### Elemental crystals: basal-plane product of resistivity and mean free path, Fermi velocity and volume per atom

Calculated values of basal-plane product of resistivity and mean free path, Fermi velocity and volume per atom are reported here for 10 elemental crystals. All calculations used PBEsol as implemented in the unnamed code.

\begin{tabular}{lrrrr}
\hline
crystal & structure & basal-plane product of resistivity and mean free path (×10⁻¹⁶ Ω m²) & mean Fermi velocity (×10⁵ m/s) & volume per atom (Å³) \\
\hline
Rb & I4/mmm & 24.791 & 7.3 & 86.6 \\
In & hcp & 7.832 & 13.3 & 25.7 \\
Y & R-3m & 14.398 & 2.7 & 30.9 \\
Au & R-3m & 8.311 & 12.7 & 17.0 \\
Pt & I4/mmm & 4.075 & 6.7 & 15.2 \\
Ru & R-3m & 4.619 & 5.5 & 13.4 \\
Sc & R-3m & 13.125 & 2.1 & 23.6 \\
Cd & P6\_3/mmc & 9.714 & 11.3 & 20.9 \\
Si & I4\_1/amd & 6.112 & 12.8 & 15.0 \\
Al & I4\_1/amd & 5.061 & 13.8 & 18.8 \\
\hline
\end{tabular}

The data show a tendency for volume per atom to increase with basal-plane product of resistivity and mean free path: entries with a larger basal-plane product of resistivity and mean free path mostly have a larger volume per atom. Compared with In, Cd has a larger basal-plane product of resistivity and mean free path (9.714 ×10⁻¹⁶ Ω m² against 7.832 ×10⁻¹⁶ Ω m²) but a smaller volume per atom (20.9 Å³ against 25.7 Å³), contrary to the tendency. The largest basal-plane product of resistivity and mean free path in the table belongs to Rb (24.791 ×10⁻¹⁶ Ω m²), the smallest to Pt (4.075 ×10⁻¹⁶ Ω m²).